For 7 sheets that contain bromine, the band gap, electron affinity and ionisation energy were computed with LDA. The program used was VASP. The table summarises the results. Before these calculations were made, the structures were relaxed with PBE+D3(BJ).

| crystal | form | band gap (eV) | electron affinity (eV) | ionisation energy (eV) |
|---|---|---|---|---|
| NbSe2Br2 | 2 layers | 0.884 | 4.5 | 5.348 |
| AuBr | 3 layers | 1.466 | 4.0 | 5.515 |
| TiBrN | 2 layers | 0.504 | 6.0 | 6.460 |
| ZnGeBr6 | 2 layers | 1.281 | 5.8 | 7.095 |
| MgGeBr6 | single layer | 1.456 | 5.8 | 7.273 |
| InBrO | 2 layers | 2.042 | 5.3 | 7.335 |
| CaCdBr4 | single layer | 3.179 | 4.4 | 7.576 |

Among these crystals, the band gap is largest for CaCdBr4 and smallest for TiBrN, with values of 3.179 eV and 0.504 eV respectively. Broadly speaking, the ionisation energy increases with the band gap in this set, so that a larger band gap generally means a higher ionisation energy. Not every crystal fits this picture. For AuBr the band gap is 1.466 eV, which is larger than the 1.281 eV of ZnGeBr6, but for ZnGeBr6 the ionisation energy is 7.095 eV, and that of AuBr, 5.515 eV, is lower. The crystals AuBr and MgGeBr6 agree closely in band gap (1.466 eV against 1.456 eV) but differ markedly in ionisation energy (5.515 eV against 7.273 eV).